Calculations with HSE06 in VASP gave Fermi velocities for 16 crystals with the rock-salt structure, as tabulated below. Crystal structures were relaxed beforehand with r2SCAN. Mean atomic mass comes directly from the chemical formula, not from the calculations.

| crystal | mean Fermi velocity (×10⁵ m/s) | mean atomic mass (u) |
|---|---|---|
| AlP | 7.2 | 29.0 |
| TiN | 9.4 | 30.9 |
| AlAs | 8.7 | 51.0 |
| ZrN | 12.1 | 52.6 |
| NbS | 8.1 | 62.5 |
| MoP | 5.6 | 63.5 |
| BeTe | 7.1 | 68.3 |
| ZnSe | 3.8 | 72.2 |
| GaAs | 10.4 | 72.3 |
| InAs | 9.6 | 94.9 |
| ZnTe | 6.5 | 96.5 |
| HgO | 3.3 | 108.3 |
| PtS | 13.6 | 113.6 |
| InTe | 10.5 | 121.2 |
| HgSe | 6.6 | 139.8 |
| BiTe | 12.3 | 168.3 |

In this table, mean atomic mass and Fermi velocity show no clear relation.